# Crystals that contain oxygen: birefringence and band gap

The table below lists 8 crystals that contain oxygen. For each crystal it gives the birefringence and band gap. All values were calculated with PBEsol in VASP 6.6.1.

\begin{tabular}{lrr}
\hline
crystal & birefringence, extraordinary less ordinary index & band gap (eV) \\
\hline
LaYP2O8 (I-4m2) & 0.1138 & 5.55 \\
Ba2LaSbO6 (R-3) & -0.0292 & 4.08 \\
LaGaO3 (R-3c) & -0.0615 & 3.69 \\
SrSiO3 (cubic perovskite) & 0.0000 & 2.87 \\
HfSnO3 (R3m) & -0.0828 & 2.62 \\
LiTaO3 (cubic perovskite) & 0.0000 & 2.28 \\
Be4TeO7 (F-43m) & 0.0000 & 1.41 \\
CdRh2O4 (spinel) & 0.0000 & 0.75 \\
\hline
\end{tabular}

The band gap is largest for LaYP2O8. Its value is 5.55 eV. The band gap is smallest for CdRh2O4. Its value is 0.75 eV. The band gap and the birefringence do not follow each other in any clear way. Knowing one does not tell you the other in this table. Now split the table into two groups. 3 crystals contain lanthanum. Their mean band gap is 4.44 eV. The remaining crystals have a mean band gap of 1.99 eV.

Band gaps calculated with PBEsol are usually smaller than measured ones.